## Comparing reflectance at 589 nm and extinction coefficient at 193 nm among crystals of four elements

Using VASP with r2SCAN (shifted to the DD-PBE0 gap), the reflectance at 589 nm and extinction coefficient at 193 nm were calculated for 6 crystals of four elements, and the results are gathered in the table.

| crystal | structure | reflectance at 589 nm (%) | extinction coefficient at 193 nm |
|---|---|---|---|
| Zn4SiGeO8 | I-4 | 6.8 | 0.21 |
| SrCaSn2O6 | P4/mmm | 8.8 | 0.19 |
| Sr2ZrSnO6 | P4/mmm | 9.6 | 0.14 |
| SrCaZr2O6 | P4/mmm | 10.6 | 0.28 |
| ZrSnPb2O6 | P4/mmm | 17.1 | 1.25 |
| ZrGe2SnO6 | P4/mmm | 21.5 | 1.93 |

Of all entries, ZrGe2SnO6 shows the highest extinction coefficient at 193 nm, 1.93, and Sr2ZrSnO6 the lowest, 0.14. Broadly, crystals with a higher reflectance at 589 nm also tend to have a higher extinction coefficient at 193 nm. Sr2ZrSnO6 does not fit this tendency: its reflectance at 589 nm is higher than that of Zn4SiGeO8 (9.6 % against 6.8 %), yet its extinction coefficient at 193 nm is lower (0.14 against 0.21). Splitting the table helps here: the 3 crystals that contain strontium average 0.20 in extinction coefficient at 193 nm, the remaining ones 1.13.